### Values of work function, mean nearest-neighbour distance and density of states near the Fermi level across films with (001) faces that contain silicon

We ran r2SCAN calculations in the unnamed plane-wave code on 13 films with (001) faces that contain silicon and collected their work function, mean nearest-neighbour distance and density of states near the Fermi level in the table below.

```
crystal             crystal structure                     film  work function (eV)  mean nearest-neighbour distance (Å)  DOS within 0.2 eV of the Fermi level (states/eV per atom)
Ni4PdSi5(001)                       –  14 Å, Pd at the surface                 4.7                                 2.28                                                       0.31
Zr3Hf4TiSi8(001)                    –  12 Å, Ti at the surface                 3.4                                 2.54                                                       0.55
CoNi2IrSi2Ge2(001)                  –   9 Å, Ir at the surface                 4.7                                 2.32                                                       0.29
Ti3Ta2Si10(001)                     –  11 Å, Ta at the surface                 4.2                                 2.54                                                       0.66
NiPdSi2(001)                   P2_1/m                   11.8 Å                 4.6                                 2.31                                                       0.38
TiSi(001)                        Pnma                   10.0 Å                 4.1                                 2.46                                                       0.77
Ni4PtSi5(001)                       –  14 Å, Pt at the surface                 4.8                                 2.28                                                       0.30
Pd4Si3Ge(001)                       –  12 Å, Ge at the surface                 4.6                                 2.43                                                       0.36
HfTa2Si6(001)                    C222                   13.3 Å                 4.2                                 2.58                                                       0.45
Ni3PtSi4(001)                       –  11 Å, Pt at the surface                 4.7                                 2.28                                                       0.30
CoNi4Si5(001)                       –  14 Å, Co at the surface                 4.6                                 2.25                                                       0.27
PtSi(001)                        Pnma                    9.0 Å                 4.9                                 2.39                                                       0.38
ZrHfSi2(001)                        –  12 Å, Zr at the surface                 3.1                                 2.55                                                       0.54
```

The largest work function belongs to PtSi(001), with 4.9 eV, and the smallest work function to ZrHfSi2(001), with 3.1 eV. If you sort by mean nearest-neighbour distance, you will see the work function fall as the mean nearest-neighbour distance rises for most of the crystals, though not for every one. Take PtSi(001) (mean nearest-neighbour distance 2.39 Å, work function 4.9 eV) and CoNi4Si5(001) (mean nearest-neighbour distance 2.25 Å, work function 4.6 eV). The first has the larger mean nearest-neighbour distance, but its work function is larger, which goes against the trend. The mean nearest-neighbour distance barely differs between Ti3Ta2Si10(001) (2.54 Å) and ZrHfSi2(001) (2.55 Å). The work function does: 4.2 eV against 3.1 eV. For the 3 entries that contain hafnium, the mean work function comes to 3.6 eV. For all other entries it is 4.6 eV.